Minimum direct gap, density and mean nearest-neighbour distance for a set of crystals of space group I4mm

For 8 crystals of space group I4mm, the minimum direct gap, density and mean nearest-neighbour distance were calculated with r2SCAN+D3(BJ), using GPAW, and are collected in the table below.

| crystal | minimum direct gap (eV) | density (g/cm³) | mean nearest-neighbour distance (Å) |
|---|---|---|---|
| HBr | 4.729 | 2.9 | 1.43 |
| K2SnI4BrCl | 0.740 | 4.0 | 2.96 |
| Rb2SnI4BrCl | 0.671 | 4.3 | 2.98 |
| MgSnO2 | 2.571 | 4.3 | 2.05 |
| Cs2SnI4BrCl | 0.650 | 4.5 | 3.01 |
| MgSn3O4 | 2.231 | 5.5 | 2.07 |
| ZnSnO2 | 1.747 | 5.7 | 2.08 |
| Hg2ICl | 2.822 | 7.4 | 2.58 |

With 7.4 g/cm³, the density of Hg2ICl is the highest in the table. The density of HBr, 2.9 g/cm³, is the lowest. The mean nearest-neighbour distance does not rise or fall with the density in any consistent manner here. The density grows steadily down the group, as the series K2SnI4BrCl 4.0 g/cm³, Rb2SnI4BrCl 4.3 g/cm³, Cs2SnI4BrCl 4.5 g/cm³ shows. A mean density of 3.9 g/cm³ is found for the 4 crystals that contain bromine, against 5.7 g/cm³ for the remaining ones.